Calculations with r2SCAN+D4 in the unnamed plane-wave code supplied the maximum gap near the Fermi level and outward shift of the neighbours shown here for 10 point defects in crystals that contain zinc.

| crystal | crystal structure | defect | max. gap near the Fermi level (eV) | mean outward shift of neighbours (Å) |
|---|---|---|---|---|
| MgZnCdO3 | P3m1 | Cd vacancy, cell of 23 atoms | 2.1 | 0.10 |
| Zn2Cd2SeS3 | P3m1 | Se vacancy (next to 4 Cd), cell of 47 atoms | 1.6 | -0.56 |
| Zn4SeS3 | P-43m | Se vacancy, cell of 31 atoms | 2.5 | -0.39 |
| ZnO | zinc blende | O vacancy, cell of 31 atoms | 2.2 | -0.21 |
| Ca3Zn2Cu2P4 | P-3m1 | Ca vacancy (next to 6 Cu and 6 P), cell of 32 atoms | 0.4 | -0.01 |
| MgZnO2 | R-3m | Zn vacancy, cell of 31 atoms | 3.2 | 0.10 |
| Mg3ZnO4 | Cmmm | Zn-on-Mg antisite (site 2 of 2), cell of 32 atoms | 4.0 | 0.02 |
| Mg3Zn2O5 | R-3m | O vacancy (next to 6 Mg), cell of 39 atoms | 1.2 | 0.01 |
| MgZnSiO4 | Imma | O vacancy (next to 1 Mg, 1 Si and 2 Zn), cell of 27 atoms | 1.8 | -0.13 |
| Zn4Cd2Te3S3 | Cm | Te vacancy (site 1 of 3), cell of 35 atoms | 1.5 | -0.10 |

Splitting the table, the 3 crystals that contain sulfur average -0.35 Å in outward shift of the neighbours, while the others average -0.02 Å. Comparing maximum gap near the Fermi level with outward shift of the neighbours across the entries reveals no clear pattern.